# Crystals of space group P4/mmm: minimum direct gaps

The values of minimum direct gaps shown here for 12 crystals of space group P4/mmm were obtained from calculations with HSE03, run in the unnamed plane-wave code. All crystals were first relaxed with PBEsol, and the calculations were then performed on the relaxed structures. The mean atomic mass is not a result of the calculations, but follows directly from the chemical formula.

```
crystal     minimum direct gap (eV)  mean atomic mass (u)
Ca3BN3                         1.14                 24.72
ScInN2                         1.93                 46.95
Zr2SnPbO6                      2.82                 60.44
Ba3ZrTi2O9                     3.15                 49.53
Ba2HfTiO6                      3.20                 59.70
BaSrTi2O6                      3.29                 41.67
BaCaSn2O6                      3.56                 51.08
Ba2ZrTiO6                      3.63                 50.97
Sr2TiSnO6                      3.64                 43.78
Sr3MgO4                        4.39                 43.90
Sr2ZrHfO6                      5.12                 54.09
Ca2ZrHfO6                      5.19                 44.59
```

The largest minimum direct gap in the table belongs to Ca2ZrHfO6 (5.19 eV), the smallest to Ca3BN3 (1.14 eV). Knowing the minimum direct gap of a crystal in this set says little about its mean atomic mass. The 3 crystals that contain hafnium have a mean minimum direct gap of 4.50 eV, compared with 3.06 eV for the others.